For 6 crystals that contain yttrium, formation energies were calculated with LDA using GPAW. The results are listed below. The mean atomic mass column is derived from the formula and was not calculated.

```
crystal           formation energy (eV/atom)  mean atomic mass (u)
YTiO3 (Pnma)                          -3.616                  37.0
YScAlInN4 (Pmm2)                      -1.299                  41.5
La3Y3Nb2O14 (C2)                      -3.693                  49.7
RbYS2 (R-3m)                          -2.041                  59.6
Y3Al3NiPd2 (P-6)                      -0.811                  68.8
YCu (CsCl type)                       -0.238                  76.2
```

YCu has the highest formation energy, -0.238 eV/atom, and La3Y3Nb2O14 the lowest, -3.693 eV/atom. In most pairs of crystals, the one with the higher formation energy also has the higher mean atomic mass. YTiO3 and La3Y3Nb2O14 run against this tendency. YTiO3 has the higher formation energy, -3.616 eV/atom against -3.693 eV/atom, yet its mean atomic mass is lower: 37.0 u against 49.7 u.